Crystals that contain iridium: calculated mean nearest-neighbour distance and maximum atomic spin moment

Calculations with PBEsol in the unnamed code provide the mean nearest-neighbour distance and maximum atomic spin moment of the 17 crystals that contain iridium compiled below.

\begin{tabular}{lrrr}
\hline
crystal & structure & mean nearest-neighbour distance (Å) & max. spin moment of an atom (μB) \\
\hline
FeIrTeC & Pmn2\_1 & 2.044 & 1.30 \\
MnCrIr6Si8 & R3 & 2.380 & 1.57 \\
CoPd2IrGe2 & P4/nmm & 2.399 & 0.20 \\
MnIr3Si4 & R3 & 2.434 & 1.58 \\
Fe6Ni3Ir2Ru & Cmmm & 2.443 & 2.37 \\
InFe3Co3Ir & Pmmm & 2.465 & 2.87 \\
MnCoIr & Imma & 2.502 & 3.63 \\
Co3IrRu2 & P-3m1 & 2.509 & 1.74 \\
InFe3Co2Ir2 & Pmmm & 2.522 & 2.90 \\
Co3Ir & Cmmm & 2.525 & 1.79 \\
FeNi3Ir3Ge & P4mm & 2.527 & 2.52 \\
CoIr3W2 & R-3m & 2.540 & 0.89 \\
TiAlCoIr & P4mm & 2.542 & 0.69 \\
MnIr & P4/mmm & 2.595 & 1.99 \\
NiPt2Ir2 & C2/m & 2.610 & 0.21 \\
KMnIrAs2 & I-4m2 & 2.611 & 2.27 \\
NiIr4 & R-3m & 2.614 & 0.05 \\
\hline
\end{tabular}

Among the entries, the largest mean nearest-neighbour distance belongs to NiIr4, at 2.614 Å, and the smallest to FeIrTeC, at 2.044 Å. In this set, maximum atomic spin moment and mean nearest-neighbour distance do not appear to be related in any clear way.